For 7 zinc vacancies, the table reports the maximum gap near the Fermi level and maximum atomic spin moment as calculated with LDA in CP2K. The calculations use crystal structures relaxed beforehand with another method, r2SCAN.

| crystal | crystal structure | defect | max. gap near the Fermi level (eV) | max. spin moment of an atom (μB) |
|---|---|---|---|---|
| ZnN2O6 | Pa-3 | Zn vacancy, cell of 35 atoms | 3.16 | 0.13 |
| MgZnO2 | R-3m | Zn vacancy, cell of 27 atoms | 2.76 | 0.17 |
| ZnS | P6_3mc | Zn vacancy (site 2 of 3), cell of 35 atoms | 1.68 | 0.00 |
| Zn3SiGe2N6 | C2/m | Zn vacancy (site 2 of 2), cell of 35 atoms | 1.45 | 0.00 |
| Mg2Zn2CdO5 | Cm | Zn vacancy (site 1 of 2), cell of 29 atoms | 1.19 | 0.39 |
| ZnSnO3 | R32 | Zn vacancy, cell of 39 atoms | 1.08 | 0.28 |
| MgZn7O8 | Amm2 | Zn vacancy (site 2 of 4), cell of 31 atoms | 0.95 | 0.40 |

As a rule, the maximum atomic spin moment is smaller where the maximum gap near the Fermi level is larger, with some exceptions. Compared with the Zn vacancy in Zn3SiGe2N6, the Zn vacancy in MgZnO2 has a larger maximum gap near the Fermi level (2.76 eV against 1.45 eV) and still a maximum atomic spin moment that is larger (0.17 μB against 0.00 μB). At 3.16 eV, the maximum gap near the Fermi level of the Zn vacancy in ZnN2O6 is the largest in the table. The smallest maximum gap near the Fermi level belongs to the Zn vacancy in MgZn7O8, with 0.95 eV.